### A table of calculated volume per atom and density for crystals that contain nickel

Using the unnamed code and HSE06, we determined the volume per atom and density of 11 crystals that contain nickel. The table summarizes these results. The column for mean atomic mass followed from the composition alone and did not depend on the calculations.

| crystal | structure | volume per atom (Å³) | mean atomic mass (u) | density (g/cm³) |
|---|---|---|---|---|
| TaNi | P4/nmm | 14.23 | 119.82 | 13.98 |
| TaNi2Si2 | I4/mmm | 12.60 | 70.90 | 9.34 |
| InNi3N | Pm-3m | 11.23 | 60.98 | 9.02 |
| NiPdGe2 | P2_1/m | 14.62 | 77.59 | 8.81 |
| HfNi2Si2 | I4/mmm | 13.36 | 70.41 | 8.75 |
| NiSn | NiAs type | 16.90 | 88.70 | 8.72 |
| FeNi3 | Cu3Au type | 11.27 | 57.98 | 8.54 |
| NbNi2Si2 | I4/mmm | 12.66 | 53.29 | 6.99 |
| AlNiCu | Imma | 12.49 | 49.74 | 6.61 |
| ZrNi2Si2 | I4/mmm | 13.50 | 52.96 | 6.51 |
| CoNi2RuSi8 | R-3m | 13.15 | 41.84 | 5.28 |

Among these crystals, the density was highest for TaNi, with 13.98 g/cm³, and lowest for CoNi2RuSi8, with 5.28 g/cm³. A higher density was, as a rule, accompanied by a higher mean atomic mass. The comparison of InNi3N with NiSn ran counter to this: a density of 9.02 g/cm³ against 8.72 g/cm³ came with a mean atomic mass of 60.98 u against 88.70 u, so the mean atomic mass of InNi3N was lower. NiSn had heavier atoms than InNi3N but was nevertheless less dense. The reason was the volume per atom, which was 16.90 Å³ for NiSn and 11.23 Å³ for InNi3N. Density being mean atomic mass over volume per atom, the larger volume outweighed the heavier atoms.